### Minimum direct gaps of crystals of two elements

Below you will find 6 crystals of two elements, together with their minimum direct gaps. These numbers were calculated using GPAW and PBE0@PBE. Before these calculations, the crystal structures were relaxed with a different method, PBE. The mean atomic mass is included for comparison. It follows from the formula rather than from the calculations.

```
crystal,minimum direct gap (eV),mean atomic mass (u)
Si5Sn (P3m1),1.615,43
Si4Ge (Cm),2.137,37
SnS (Pnma),2.190,75
TeO3 (R-3c),3.116,44
CdS (rock salt),3.151,72
TlCl (rock salt),4.033,120
```

In most cases, a crystal whose minimum direct gap is larger also has a higher mean atomic mass. Compare Si4Ge with Si5Sn. Although Si4Ge has the larger minimum direct gap of the two (2.137 eV and 1.615 eV), its mean atomic mass of 37 u is lower than the 43 u of Si5Sn.